**Crystals that contain tellurium and their maximum zone-centre phonon frequency without LO shift, density, volume per atom and minimum optical phonon frequency**

Calculations with SevenNet-0, carried out in SevenNet 0.13.0, yielded the maximum zone-centre phonon frequency without LO shift, density, volume per atom and minimum optical phonon frequency of the 11 crystals that contain tellurium shown in the table.

```
crystal             max. phonon at Γ, no LO shift (cm⁻¹)  density (g/cm³)  volume per atom (Å³)  min. optical phonon at Γ (cm⁻¹)
ZnBe2Cd2Te5 (R3m)                                    429             5.41                  29.1                             22.1
TaTeS (F-43m)                                        329             7.60                  24.8                             47.9
Co3Sn2Te2 (R-3m)                                     310             8.48                  18.7                             49.9
AlAuTe2 (R3m)                                        308             6.36                  31.3                             33.9
Ge2Sb2Te3S2 (Cm)                                     257             4.89                  31.5                           −161.8
CdPb3Te2S2 (Cmm2)                                    203             7.16                  30.5                            −82.4
Ge6TeSe5 (Cm)                                        179             5.25                  25.3                             47.5
Zn2Hg2Te3Se (Pmm2)                                   160             6.54                  31.5                             25.2
ZnHgTeSe (Pmm2)                                      157             6.52                  30.1                             34.3
CaTe3 (P4/mmm)                                       150             5.37                  32.7                            −66.2
ThTe2 (Pnma)                                         136             8.62                  31.3                             36.6
```

Among the crystals listed, Co3Sn2Te2 has the highest minimum optical phonon frequency, at 49.9 cm⁻¹, and Ge2Sb2Te3S2 the lowest, at −161.8 cm⁻¹. A higher minimum optical phonon frequency is in general accompanied by a smaller volume per atom.

One departure is seen for ThTe2, whose minimum optical phonon frequency of 36.6 cm⁻¹ is higher than the 22.1 cm⁻¹ of ZnBe2Cd2Te5, while its volume per atom of 31.3 Å³ is larger than the 29.1 Å³ of ZnBe2Cd2Te5. Crystals that contain sulfur, 3 in number, average −65.4 cm⁻¹ in minimum optical phonon frequency, while the remaining crystals average 22.9 cm⁻¹. A negative entry in the table of phonon frequencies is to be read as an imaginary frequency. Such a frequency indicates that the structure, in this form, is not stable.